### Values of density of states near the Fermi level and work function in films that contain palladium

For 10 films that contain palladium I have put together the density of states near the Fermi level and work function below. None of these numbers are measured. They come from rev-vdW-DF2 calculations run in CP2K. The crystal structures themselves had been relaxed beforehand with a different method, PBEsol.

| crystal | crystal structure | film | DOS within 0.2 eV of the Fermi level (states/eV per atom) | work function (eV) |
|---|---|---|---|---|
| Ti2ZnPd(110) | P4/mmm | 4.5 Å | 1.67 | 4.7 |
| Ba2PdPtAs2(11-20) | – | 9 Å, Pt at the surface | 0.81 | 3.5 |
| BaPdAs(11-20) | – | 9 Å, Pd at the surface | 0.74 | 3.4 |
| ZnPdRuPb(110) | P4mm | 6.8 Å | 0.72 | 4.6 |
| PdPtSi2(010) | P2_1/m | 3.6 Å | 0.62 | 5.0 |
| PdPtW(100) | Imm2 | 5.5 Å | 0.54 | 5.2 |
| LuPd3(111) | Cu3Au type | 6.9 Å | 0.53 | 4.4 |
| PdSb2(001) | Pa-3 | 9.7 Å | 0.43 | 4.4 |
| PdSi(010) | Pnma | 6.9 Å | 0.38 | 4.8 |
| NiPdSi4(11-20) | R-3m | 3.9 Å | 0.38 | 4.5 |

The work function ranges from 3.4 eV for BaPdAs(11-20) up to 5.2 eV for PdPtW(100). Knowing the density of states near the Fermi level of a crystal here tells you little about its work function.